# The transverse speed of sound, Poisson's ratio and minimum optical phonon frequency of crystals that contain nickel

What follows is a table of 16 crystals that contain nickel together with their transverse speed of sound, Poisson's ratio and minimum optical phonon frequency. The values are not measured but calculated, using PET-OMat-S as implemented in UPET 0.3.1.

| crystal | transverse speed of sound (km/s) | Poisson's ratio | min. optical phonon at Γ (cm⁻¹) |
|---|---|---|---|
| Mn2CoNi (Pmm2) | 3.299 | 0.2135 | 139 |
| Fe2Ni5Pt (Pmm2) | 2.960 | 0.2396 | 70 |
| MnFe2Ni3 (P2/m) | 2.839 | 0.2633 | 113 |
| Co3NiSi2 (P2_1/m) | 3.624 | 0.2970 | 137 |
| MnNi2 (I4/mmm) | 2.741 | 0.2982 | 181 |
| Co2NiCu2Ru3 (C222) | 2.935 | 0.3011 | 93 |
| VFeNi3Pt3 (P-4m2) | 2.521 | 0.3135 | 84 |
| Ni2Cu7 (P-31m) | 2.601 | 0.3283 | 105 |
| ZnNi2Re (Pmmm) | 2.446 | 0.3350 | 93 |
| Ni2Cu3Ag (Pm) | 2.429 | 0.3365 | 80 |
| Al4Ni3Pt (Cmmm) | 2.737 | 0.3401 | 87 |
| In2Ni2Au (P3m1) | 1.775 | 0.3591 | 80 |
| VNiIr2Si4 (P4/mmm) | 2.492 | 0.3648 | 52 |
| CoNi3SiGe (P3m1) | 2.609 | 0.3697 | 104 |
| Ni5Ru3Si2Ge2 (P3m1) | 2.439 | 0.3790 | 65 |
| Ni3Cu2AuSn2 (Pm) | 1.771 | 0.3862 | 47 |

The transverse speed of sound broadly follows the minimum optical phonon frequency, so that crystals whose minimum optical phonon frequency is higher tend to have a transverse speed of sound that is higher too. Compare Ni2Cu7 and Fe2Ni5Pt. Although the minimum optical phonon frequency of Ni2Cu7 is higher (105 cm⁻¹ against 70 cm⁻¹), its transverse speed of sound (2.601 km/s) is lower than the 2.960 km/s of Fe2Ni5Pt. The minimum optical phonon frequencies range from 47 cm⁻¹ for Ni3Cu2AuSn2 up to 181 cm⁻¹ for MnNi2. Calculations of this kind do not show whether all of these crystals can actually be made, and some of them exist only on paper.